# Table of formation energy, Debye temperature and estimated Vickers hardness for crystals of space group C2 that contain arsenic

Calculations with PET-OMAD-S in UPET 0.3.1 give the formation energy, Debye temperature and estimated Vickers hardness of 12 crystals of space group C2 that contain arsenic. The table collects the results. The column for mean atomic mass is taken from the formula alone, not from the calculations.

```
crystal         formation energy (eV/atom)  elastic Debye temperature (K)  mean atomic mass (u)  estimated Vickers hardness (GPa)
Al2Ga4AsP2N3                         -0.48                            486                    43                                 9
Al4GaInAs2P4                         -0.44                            386                    47                                 6
Al2Ga4As3P3                          -0.40                            368                    54                                 6
Al2Ga4As3P2N                         -0.39                            386                    53                                 7
Ga6SbAs2P3                           -0.30                            335                    65                                 6
AlIn4As3P2                           -0.25                            270                    77                                 4
Ga6Sb2AsP3                           -0.25                            317                    69                                 6
In7As2P5                             -0.20                            272                    79                                 4
AlIn3Sb2As2                          -0.16                            225                    96                                 4
Al2GaIn2Sb4As                        -0.12                            234                    92                                 4
Al4GaIn5Sb8As2                       -0.12                            226                    94                                 3
In2B2SbAs2P                           0.06                            349                    69                                 7
```

The mean atomic mass and the Debye temperature tend to move in opposite directions. Where the mean atomic mass is higher, the Debye temperature is mostly lower. Compare In7As2P5 and AlIn4As3P2. The mean atomic mass of In7As2P5 is higher, at 79 u against 77 u. Yet its Debye temperature is higher: 272 K against 270 K. The Debye temperature spans a range from 225 K for AlIn3Sb2As2 to 486 K for Al2Ga4AsP2N3.